**Point defects in crystals that contain iron compared by density of states near the Fermi level and maximum atomic spin moment**

The table lists density of states near the Fermi level and maximum atomic spin moment for 13 point defects in crystals that contain iron. All values were calculated with WC in GPAW. The structures were relaxed beforehand with PBEsol.

| crystal | crystal structure | defect | DOS within 0.4 eV of the Fermi level (states/eV per atom) | max. spin moment of an atom (μB) |
|---|---|---|---|---|
| Fe2P | P-62m | P vacancy (site 2 of 2), cell of 26 atoms | 0.958 | 2.232 |
| GeFe2O4 | spinel | Ge vacancy, cell of 27 atoms | 0.687 | 3.550 |
| SrLiFeO3 | P2/m | 16.7% F | 0.339 | 2.222 |
| Fe2NiPd | P4/mmm | 25% Co | 0.852 | 2.690 |
| LiFeAs | P4/nmm | Fe vacancy, cell of 23 atoms | 0.612 | 1.228 |
| Fe3Co2Ni7 | Pmmm | 14.3% Au | 0.883 | 2.773 |
| Fe3O4 | Fd-3m | Mn-doped, cell of 28 atoms | 0.819 | 3.971 |
| FeNiPdPt | Pmmm | 25% Ga | 0.843 | 3.053 |
| AlFeCo2 | Heusler | Ga-doped, cell of 32 atoms | 0.453 | 2.645 |
| InFe3C | Pm-3m | 25% Al | 0.991 | 1.071 |
| Ba2NbFeO6 | P4/mmm | 25% La | 0.267 | 3.280 |
| TiFe2BiO6 | R3 | Pb-doped, cell of 40 atoms | 0.343 | 3.791 |
| CrFeB4 | P-6m2 | Mn-doped, cell of 24 atoms | 0.461 | 0.000 |

- InFe3C with 25% Al has the highest density of states near the Fermi level in the table, 0.991 states/eV per atom. Ba2NbFeO6 with 25% La has the lowest density of states near the Fermi level, 0.267 states/eV per atom.
- In this table the density of states near the Fermi level neither rises nor falls with the maximum atomic spin moment in any clear way.
- Fe2NiPd with 25% Co and Ga-doped AlFeCo2 match in maximum atomic spin moment (2.690 μB, 2.645 μB) but not in density of states near the Fermi level (0.852 states/eV per atom, 0.453 states/eV per atom).